# Minimum direct gap and volume per atom of crystals that contain germanium

The minimum direct gap and volume per atom shown below were computed for 10 crystals that contain germanium using LAK in VASP 6.6.1. Unlike the other columns, the mean atomic mass is fixed by the formula and needs no calculation.

| crystal | mean atomic mass (u) | minimum direct gap (eV) | volume per atom (Å³) |
|---|---|---|---|
| HfGe2Sn (R3m) | 111 | 0.880 | 30.363 |
| CdGeP2 (I-42d) | 62 | 1.410 | 23.539 |
| SiGe3 (P-4m2) | 61 | 1.133 | 23.154 |
| Si5Ge4Sn (R3m) | 55 | 0.278 | 23.302 |
| GeSnO3 (cubic perovskite) | 48 | 2.825 | 13.313 |
| GeSnO4 (Pnc2) | 43 | 2.271 | 10.703 |
| Zr2SiGeO8 (Imm2) | 34 | 3.124 | 10.904 |
| SiGe3O8 (C2/m) | 31 | 3.379 | 9.030 |
| TiGeO4 (Cmmm) | 31 | 1.803 | 10.166 |
| SiGeO4 (P-6m2) | 27 | 4.749 | 19.050 |

- In most cases, a crystal with a higher mean atomic mass than another has a smaller minimum direct gap.
- An example of an exception is provided by CdGeP2 and Si5Ge4Sn. The mean atomic mass is higher for CdGeP2 (62 u) than for Si5Ge4Sn (55 u), but the minimum direct gap is larger for CdGeP2, at 1.410 eV against 0.278 eV.
- In terms of minimum direct gap, the table spans from Si5Ge4Sn, at 0.278 eV, up to SiGeO4, at 4.749 eV.
- For the 6 entries that contain oxygen, the mean minimum direct gap comes to 3.025 eV. The other entries average 0.925 eV.